What you see in the table are the mean nearest-neighbour distance, band gap and density of 13 crystals that contain sodium, calculated with LDA using GPAW 26.7.0. Unlike the other columns, the mean atomic mass is fixed by the formula alone.

| crystal | structure | mean nearest-neighbour distance (Å) | mean atomic mass (u) | band gap (eV) | density (g/cm³) |
|---|---|---|---|---|---|
| NaLi5 | P-62m | 3.073 | 9.62 | 0.000 | 0.74 |
| NaC12 | P6/mmm | 1.514 | 12.86 | 0.000 | 2.33 |
| Na3P | P6_3/mmc | 2.820 | 24.99 | 0.511 | 1.90 |
| NaMoO2 | R-3m | 2.137 | 37.73 | 0.000 | 6.36 |
| Na2LiY3S6 | C2/m | 2.706 | 42.67 | 1.951 | 3.45 |
| NaZnAs | P4/nmm | 2.682 | 54.43 | 0.472 | 4.75 |
| NaTaS2O | P4/mmm | 2.346 | 56.81 | 0.000 | 5.30 |
| NaTaN2 | R-3m | 2.176 | 57.99 | 1.249 | 8.43 |
| Na3Bi | P6_3/mmc | 3.104 | 69.49 | 0.000 | 4.01 |
| Na2Sb2TeSe3 | Pm | 2.872 | 81.75 | 0.612 | 5.29 |
| NaSbTe2 | R-3m | 3.063 | 99.99 | 0.666 | 5.60 |
| NaBi | P4/mmm | 3.348 | 115.98 | 0.000 | 7.24 |
| NaHg2 | P6/mmm | 2.941 | 141.39 | 0.000 | 10.67 |

- As a rough pattern, crystals with a higher density also tend to have a higher mean atomic mass, though not every pair follows it.
- One pair that breaks the pattern is NaMoO2 and Na3Bi. The density of NaMoO2 is 6.36 g/cm³ and that of Na3Bi is 4.01 g/cm³, yet the mean atomic mass of NaMoO2, 37.73 u, is lower than the 69.49 u of Na3Bi.
- Why is Na3Bi less dense than NaMoO2 when its atoms are heavier? They take up more room (28.779 Å³ per atom against 9.852 Å³), and density is mean atomic mass over volume per atom. That fully accounts for it.
- If you scan the density column, the top value belongs to NaHg2 with 10.67 g/cm³ and the bottom value to NaLi5 with 0.74 g/cm³.